The table lists the band gap and volume per atom of 8 crystals that contain indium, calculated with PBEsol in the unnamed plane-wave code. The formula alone fixes the mean atomic mass, so it is not a result of the calculations.

```
crystal,mean atomic mass (u),band gap (eV),volume per atom (Å³)
Al2InBN4 (P-42m),29,1.98,10.22
InB2N3 (C2/m),30,0.15,11.80
YSc2In3N6 (Imm2),51,0.50,12.43
InAuPd2 (P3m1),131,0.00,16.83
AlIn (Pm),71,0.00,21.25
CaInAs (R3m),77,0.00,26.64
AlIn3Sb3N (R3m),94,0.00,27.01
Al5Ga6InSb9As3 (Cm),83,0.22,27.66
```

For the 4 crystals that contain nitrogen, the mean band gap is 0.66 eV. For the rest it is 0.06 eV. Crystals with a higher mean atomic mass mostly have a smaller band gap. Al5Ga6InSb9As3 breaks this tendency: its mean atomic mass is higher than that of AlIn (83 u against 71 u), yet its band gap is larger (0.22 eV against 0.00 eV).

Calculations of this kind do not establish that all these crystals can be made, and some are known only on paper.